# Data on Debye temperature, volume per atom and elastic constant C11 for crystals of space group P3m1

Calculations with SevenNet-l3i5 in SevenNet 0.13.0 gave the Debye temperature, volume per atom and elastic constant C11 shown here for 13 crystals of space group P3m1.

```
crystal     elastic Debye temperature (K)  volume per atom (Å³)  C11 (GPa)
Al3CuAg                               239                 16.72        120
ZrHfCrN3                              387                 10.82        272
Ga3SbAs2                              250                 25.61         91
Mn4SeS3                               231                 23.41         86
Zn2CdHg3S6                            192                 24.59         74
Hg4TeSe3                              126                 32.47         54
TiWC                                  401                 12.63        333
GaAlN2                                699                 11.17        333
Si5Ge6Sn                              313                 23.20        113
In3AsN2                               249                 19.69        124
In2CO                                 314                 16.82        173
Hg3SeS2                               147                 28.32         65
HfTiCN                                541                 11.21        438
```

The highest elastic constant C11 in the table belongs to HfTiCN (438 GPa), the lowest elastic constant C11 to Hg4TeSe3 (54 GPa). Crystals with a higher elastic constant C11 tend to have a higher Debye temperature. Against the trend, Al3CuAg, although its elastic constant C11 (120 GPa) is higher than that of Ga3SbAs2 (91 GPa), has a Debye temperature of 239 K, which is lower than the 250 K of Ga3SbAs2. Elastic constant C11: 124 GPa (In3AsN2) against 113 GPa (Si5Ge6Sn). Debye temperature: 249 K (In3AsN2) against 313 K (Si5Ge6Sn). Here too the elastic constant C11 of In3AsN2 is higher and its Debye temperature is lower, contrary to the tendency. The 3 crystals that contain carbon have a mean elastic constant C11 of 315 GPa, the remaining ones a mean of 133 GPa.